This entry collects the formation energy, band gap and volume per atom of 11 crystals that contain zirconium. The values are results of r2SCAN+D3(BJ) calculations performed with VASP 6.6.1. The present calculations say nothing about whether each of these crystals can be made, and a number of them remain hypothetical.

| crystal | formation energy (eV/atom) | band gap (eV) | volume per atom (Å³) |
|---|---|---|---|
| ZrHfTeSeS2 (Cm) | −1.5742 | 0.00 | 25.5 |
| Zr3TiSe8 (P-3m1) | −1.4964 | 0.27 | 24.6 |
| Zr2TeSe3 (P-3m1) | −1.4408 | 0.00 | 26.7 |
| Zr3NbSe8 (Pmm2) | −1.2714 | 0.00 | 24.6 |
| ZrWS4 (P-3m1) | −1.2122 | 0.00 | 20.0 |
| ZrSnS4 (P2/m) | −1.1580 | 0.27 | 23.0 |
| ZrWSeS3 (P3m1) | −1.1540 | 0.00 | 20.7 |
| ZrMo3S8 (Imm2) | −1.1134 | 0.00 | 18.8 |
| ZrSnSe2S2 (P2/m) | −1.0430 | 0.00 | 24.6 |
| ZrHfTi2Te8 (P2/m) | −0.9177 | 0.00 | 28.7 |
| ZrTe5 (Cmcm) | −0.5738 | 0.00 | 33.7 |

Of the crystals in the table, ZrTe5 has the largest volume per atom, at 33.7 Å³, and ZrMo3S8 the smallest, at 18.8 Å³. Within this set of crystals, the volume per atom shows no evident dependence on the band gap.